We calculated product of resistivity and mean free path, c-axis Drude plasma energy and density of states near the Fermi level for 6 crystals of three elements. The method was r2SCAN+rVV10. The program was the unnamed code. The results are listed below. Before these calculations, all structures had been relaxed with PBEsol.

```
crystal           resistivity × mean free path (×10⁻¹⁶ Ω m²)  c-axis Drude plasma energy (eV)  DOS within 0.2 eV of the Fermi level (states/eV per atom)
In3AsN2 (P3m1)                                         53.44                              1.4                                                        0.1
LaAu2B2 (I4/mmm)                                       15.03                              5.2                                                        0.3
Ga3AsN2 (P3m1)                                         48.86                              1.8                                                        0.1
Al3AsN2 (P3m1)                                         18.97                              3.6                                                        0.2
LaCo2B2 (I4/mmm)                                       14.27                              4.5                                                        0.4
LaMo2B2 (I4/mmm)                                       21.94                              1.2                                                        0.2
```

The products of resistivity and mean free path mostly run against the c-axis Drude plasma energies. A crystal with a higher c-axis Drude plasma energy usually has a smaller product of resistivity and mean free path. In3AsN2 and LaMo2B2 are one exception to this. The c-axis Drude plasma energy of In3AsN2 is higher (1.4 eV against 1.2 eV). Its product of resistivity and mean free path is larger (53.44 ×10⁻¹⁶ Ω m² against 21.94 ×10⁻¹⁶ Ω m²). The c-axis Drude plasma energy ranges from 1.2 eV for LaMo2B2 to 5.2 eV for LaAu2B2.